For 10 films that contain oxygen we calculated the ionisation energy, electron affinity and minimum direct gap with PBEsol, using GPAW 26.7.0. The results are collected in the table below. The structures used here were first relaxed with PBE. The tabulated values were then calculated on those fixed structures.

\begin{tabular}{lrrrrr}
\hline
crystal & crystal structure & film & ionisation energy (eV) & electron affinity (eV) & minimum direct gap (eV) \\
\hline
LiCuO(110) & I4/mmm & 18.1 Å & 3.95 & 2.4 & 1.6 \\
MgO(110) & rock salt & 16.5 Å & 4.75 & 2.7 & 2.1 \\
Cu2O(111) & Pn-3m & 5.0 Å & 4.80 & 4.1 & 0.7 \\
Na2HgO2(110) & I4/mmm & 9.8 Å & 4.86 & 3.1 & 1.8 \\
ZrO2(100) & P4\_2/nmc & 9.1 Å & 5.13 & 2.3 & 3.0 \\
Zn4S3O(10-10) & – & 13 Å, O at the surface & 5.67 & 4.2 & 1.5 \\
TiSnPb2O6(100) & I4/m & 8.5 Å & 5.85 & 4.2 & 1.8 \\
Ti2SO3(100) & – & 9 Å, S at the surface & 6.30 & 6.1 & 0.2 \\
ZrTiO4(100) & I-4m2 & 3.9 Å & 7.25 & 3.8 & 3.8 \\
GeSnO4(010) & P2\_12\_12 & 10.2 Å & 7.48 & 6.2 & 1.4 \\
\hline
\end{tabular}

The minimum direct gap spans a range from 0.2 eV for Ti2SO3(100) up to 3.8 eV for ZrTiO4(100). The table shows an inverse tendency between electron affinity and minimum direct gap. A larger electron affinity mostly comes with a smaller minimum direct gap. When ZrTiO4(100) and LiCuO(110) are compared, the tendency is reversed: ZrTiO4(100) has the larger electron affinity, 3.8 eV against 2.4 eV, yet its minimum direct gap is larger, 3.8 eV against 1.6 eV.